The table lists the density, formation energy and volume per atom of 15 crystals of space group P6_3/m, calculated with PBEsol in VASP 6.6.1.

```
crystal	density (g/cm³)	formation energy (eV/atom)	volume per atom (Å³)
Ta3Te4	9.9	-0.30	25.1
TlNi3Te3	8.6	-0.18	21.1
TlFe3Te3	8.3	-0.14	21.6
V3Te4	7.1	-0.32	22.3
Sn3N4	5.9	0.18	16.6
Ga3NO3	4.9	-1.48	13.1
Sr3FeN3	4.6	-0.76	18.4
InH3O3	4.3	-1.23	9.1
BaGaBCl2O3	4.3	-2.24	16.4
YH3O3	4.0	-2.05	8.4
Si3As4	3.7	0.21	24.6
YCl3	3.5	-2.35	23.0
Si3N4	3.2	-1.26	10.5
Mg3Ge	3.0	-0.09	20.4
ScCl3	2.3	-2.11	27.2
```

For these crystals, knowing the volume per atom says little about the formation energy. The largest volume per atom in the table belongs to ScCl3, at 27.2 Å³, and the smallest volume per atom to YH3O3, at 8.4 Å³. The mean volume per atom is 11.8 Å³ among the 4 crystals that contain oxygen and 21.0 Å³ among the others.